# Data brief: band gaps of crystals with the zinc-blende structure

The table lists the band gaps of 8 crystals with the zinc-blende structure, calculated with SCAN in VASP 6.6.1. The geometries used were relaxed with r2SCAN in advance. Mean atomic masses are taken from the formulae, not from the calculations.

| crystal | band gap (eV) | mean atomic mass (u) |
|---|---|---|
| SiC | 1.72 | 20.0 |
| AlP | 1.93 | 29.0 |
| CuO | 0.00 | 39.8 |
| GaSi | 0.00 | 48.9 |
| CuSe | 0.00 | 71.3 |
| MgTe | 3.01 | 76.0 |
| ZnTe | 1.56 | 96.5 |
| InBi | 0.00 | 161.9 |

In this table the mean atomic mass and the band gap show no clear relation.